Crystals of space group P4_2/mnm that contain oxygen and their lattice parameter a, transverse speed of sound, shear modulus and maximum zone-centre phonon frequency without LO shift

Below, 9 crystals of space group P4_2/mnm that contain oxygen are listed together with their lattice parameter a, transverse speed of sound, shear modulus and maximum zone-centre phonon frequency without LO shift. All values were computed in MACE with MACE-MPA-0.

| crystal | a (Å) | transverse speed of sound (km/s) | shear modulus (GPa) | max. phonon at Γ, no LO shift (cm⁻¹) |
|---|---|---|---|---|
| CaBi2O6 | 5.106 | 2.518 | 43.5 | 612 |
| NbO2 | 4.986 | 3.582 | 72.6 | 534 |
| SnO2 | 4.827 | 3.564 | 84.5 | 706 |
| Ta2ZnO6 | 4.808 | 3.206 | 83.5 | 854 |
| Ti2Sn3O10 | 4.753 | 3.936 | 89.0 | 731 |
| Ni2TeO6 | 4.670 | 3.344 | 65.1 | 639 |
| TiO2 | 4.647 | 5.003 | 103.6 | 761 |
| Al2TeO6 | 4.509 | 4.755 | 116.5 | 748 |
| GeO2 | 4.480 | 4.666 | 129.6 | 775 |

A higher transverse speed of sound is, for most entries, accompanied by a higher shear modulus. TiO2 and GeO2 run counter to this tendency. With 5.003 km/s, TiO2 has a higher transverse speed of sound than GeO2 with 4.666 km/s, but a lower shear modulus: 103.6 GPa compared with 129.6 GPa. The highest shear modulus in the table belongs to GeO2 (129.6 GPa), the lowest shear modulus to CaBi2O6 (43.5 GPa).